The table lists the calculated formation energy and Poisson's ratio of 18 crystals that contain tin. All values were obtained with SevenNet-l3i5+D3(BJ) in SevenNet 0.13.0.

```
crystal	formation energy (eV/atom)	Poisson's ratio
GeSnSe2S2 (P1)	-0.3253	0.2422
Sn4SeS7 (Pm)	-0.5141	0.2734
Cs2SnI4Br2 (I4/mmm)	-1.3235	0.3313
In2Cd3SnO8 (Cm)	-1.3459	0.4043
Na2SnO2 (P2_12_12_1)	-1.5115	0.2270
Cd4SiSnO8 (P2/m)	-1.5368	0.3603
GeSnBi2O7 (Imma)	-1.5607	0.3304
GeSn3Bi4O14 (R-3m)	-1.5734	0.3279
MgSn3O4 (Pmm2)	-1.5812	0.2556
Zn4SiSnO8 (I-4)	-1.7200	0.3724
MgSnO2 (I4mm)	-1.8513	0.3485
TiSnPb2O6 (P4/mmm)	-1.9016	0.2742
Si2GeSnO8 (Pm)	-2.1359	0.2570
Si2GeSnO8 (Cmm2)	-2.1471	0.2498
LaTaSn2O6 (C2/m)	-2.3496	0.2988
ZrSi3Sn2O12 (P1)	-2.3616	0.1975
HfSiSn2O8 (Cmm2)	-2.3738	0.2884
Ca2HfSnO6 (P2_1/c)	-2.9461	0.2762
```

No consistent trend connects the formation energy with the Poisson's ratio here.